We tabulate the net spin moment per atom and density of states near the Fermi level for 11 crystals that contain oxygen. Every entry was calculated. The method is PBE, and the program is CP2K. All structures had been relaxed with PBEsol before this step.

```
crystal            net moment per atom (μB)  DOS within 0.2 eV of the Fermi level (states/eV per atom)
MnSbO3 (P6_3/mmc)                      0.80                                                        0.1
CdCoO2 (Pmc2_1)                        0.77                                                        0.3
SrMgMn2O5 (Pmmm)                       0.76                                                        0.1
VAlO3 (R32)                            0.40                                                        0.5
MgFePb2O4 (Pmmm)                       0.39                                                        0.2
HfRuSn2O6 (Fm-3m)                      0.20                                                        0.3
VCdO3 (P4mm)                           0.17                                                        0.4
SrRuO3 (I4/mcm)                        0.00                                                        1.1
CaRu2GeO6 (Fm-3m)                      0.00                                                        1.1
SrCoCO2 (P4/mmm)                       0.00                                                        0.7
SrRuO3 (P4/mbm)                        0.00                                                        1.1
```

The net spin moment per atom mostly falls as the density of states near the Fermi level grows. A few crystals may break this pattern. VAlO3 and HfRuSn2O6 go against this tendency. VAlO3 has the higher density of states near the Fermi level, 0.5 states/eV per atom against 0.3 states/eV per atom. Yet its net spin moment per atom is larger, 0.40 μB against 0.20 μB. Split the table by whether the crystals contain ruthenium. The 4 that do have a mean net spin moment per atom of 0.05 μB. The rest have 0.47 μB.